### Ionisation energy, electron affinity and minimum direct gap for a set of films with (100) faces that contain oxygen

For 10 films with (100) faces that contain oxygen, the ionisation energy, electron affinity and minimum direct gap were calculated with LDA, using VASP. The values are given in the table below. Relaxation of the crystal structures had been carried out with PBE in advance.

```
crystal         crystal structure    film  ionisation energy (eV)  electron affinity (eV)  minimum direct gap (eV)
ZrSO(100)                  P4/nmm  19.9 Å                     6.1                     5.1                    0.998
La4Y2O9(100)                 C2/m  13.5 Å                     4.1                     2.5                    2.081
SiO2(100)                P4_32_12  10.2 Å                     7.4                     5.3                    2.116
TiO2(100)                P4_2/mnm   9.3 Å                     8.0                     5.7                    2.325
Na4ZrCO6(100)                  C2   4.7 Å                     4.5                     1.9                    2.793
Sr2ZrTiO6(100)               I4/m  11.4 Å                     6.4                     3.6                    2.847
ZrO2(100)                P4_2/nmc   9.1 Å                     5.4                     2.6                    2.989
AlGaO3(100)                  C2/m   6.0 Å                     7.5                     4.6                    2.994
HfO2(100)                  Pca2_1  10.5 Å                     7.4                     3.5                    3.938
CO2(100)                 P4_12_12   6.1 Å                     9.7                     4.8                    4.909
```

For most entries, a larger electron affinity is accompanied by a higher ionisation energy. An exception is found in ZrSO(100) and HfO2(100): ZrSO(100) has the larger electron affinity of the two (5.1 eV against 3.5 eV), yet its ionisation energy is lower than that of HfO2(100) (6.1 eV against 7.4 eV).

The tendency is also not followed by SiO2(100) and CO2(100). For SiO2(100), the electron affinity (5.3 eV) is larger than for CO2(100) (4.8 eV), but the ionisation energy (7.4 eV) is lower than for CO2(100) (9.7 eV). TiO2(100) is found to have the largest electron affinity in the table (5.7 eV), while Na4ZrCO6(100) has the smallest (1.9 eV).